### Effective electron masses of crystals of three elements

The table below lists the effective electron masses of 8 crystals of three elements, calculated with revPBE in GPAW. The geometries come from an earlier relaxation with PBEsol. The mean atomic mass needs no calculation, since it follows from the formula alone.

| crystal | electron mass (mₑ) | mean atomic mass (u) |
|---|---|---|
| NbAsO4 (Pna2_1) | 3.13 | 39 |
| ZrGe2O6 (C222) | 1.05 | 37 |
| LaTaO4 (P-4m2) | 0.85 | 64 |
| Ba3SnS5 (I4/mcm) | 0.71 | 77 |
| ScInN2 (P-4m2) | 0.28 | 47 |
| Zn2CdS3 (I-4m2) | 0.17 | 57 |
| AlGa2As3 (Imm2) | 0.07 | 65 |
| Zn2HgTe3 (I-4m2) | 0.05 | 119 |

Crystals with a higher mean atomic mass tend to have a smaller effective electron mass, although the trend is not perfect. Compare LaTaO4 with ScInN2: LaTaO4 has the higher mean atomic mass (64 u against 47 u) but the larger effective electron mass (0.85 mₑ against 0.28 mₑ). The 3 crystals that contain oxygen have a mean effective electron mass of 1.68 mₑ, compared with 0.26 mₑ for the others.